### A look at distance to the site's neighbours, substitution energy and change in volume per atom in point defects in crystals that contain magnesium

For 13 point defects in crystals that contain magnesium, the distance to the site's neighbours, substitution energy and change in volume per atom listed here come from calculations with MACE-MPA-0+D3(BJ), carried out in MACE.

| crystal | crystal structure | defect | mean distance to neighbours (Å) | substitution energy (eV) | change in volume (%) |
|---|---|---|---|---|---|
| MgZnO2 | P3m1 | Ga-doped, cell of 32 atoms | 1.8949 | -0.217 | 0.6 |
| MgZnSeS | P3m1 | Te-doped, cell of 36 atoms | 2.6404 | 0.807 | 1.2 |
| MgZn4CdO6 | P3m1 | S-doped, cell of 36 atoms | 2.2979 | 2.066 | 2.7 |
| NaMgBO3 | C2/c | Ge-doped, cell of 36 atoms | 1.7794 | 4.505 | 5.2 |
| MgCl2 | CdI2 type | S-doped, +1% biaxial strain in the (0001) plane, cell of 54 atoms | 2.4010 | 2.549 | 1.4 |
| MgTiO3 | C2/m | P-doped, cell of 30 atoms | 2.1606 | 6.782 | 2.3 |
| MgO | wurtzite | Ga-doped, cell of 36 atoms | 1.8985 | 2.359 | 1.0 |
| MgAl2SiO6 | P-3m1 | Ga-doped, cell of 40 atoms | 1.9957 | 1.432 | -0.8 |
| MgZn7O8 | Amm2 | Ga-doped, cell of 32 atoms | 1.8896 | -0.558 | 0.1 |
| MgSiN2 | Pna2_1 | Sn-doped, cell of 32 atoms | 2.0333 | 4.011 | 3.9 |
| Mg2GaCuSe4 | I-42m | As-doped, cell of 40 atoms | 2.4388 | 1.641 | 0.2 |
| MgCdTe2 | P3m1 | Sb-doped, cell of 36 atoms | 3.0300 | 2.903 | 1.2 |
| MgSe | wurtzite | Bi-doped, cell of 48 atoms | 2.8577 | 3.004 | 0.6 |

As a rule, crystals with a higher substitution energy here also have a larger change in volume per atom, though the pattern is not without exceptions. Not every crystal follows suit. Although Bi-doped MgSe exceeds S-doped MgZn4CdO6 in substitution energy, with 3.004 eV against 2.066 eV, its change in volume per atom of 0.6 % is smaller than that of S-doped MgZn4CdO6, which is 2.7 %. Likewise, the substitution energy of P-doped MgTiO3 is higher than that of Sn-doped MgSiN2, 6.782 eV against 4.011 eV, and still its change in volume per atom is smaller, with 2.3 % for P-doped MgTiO3 compared with 3.9 % for Sn-doped MgSiN2. The 4 crystals in the table that contain zinc have a mean substitution energy of 0.524 eV, compared with 3.243 eV for the rest. The substitution energy spans a range from -0.558 eV for Ga-doped MgZn7O8 up to 6.782 eV for P-doped MgTiO3. The defect energies assume neutral defects and atoms that are exchanged with the pure elements.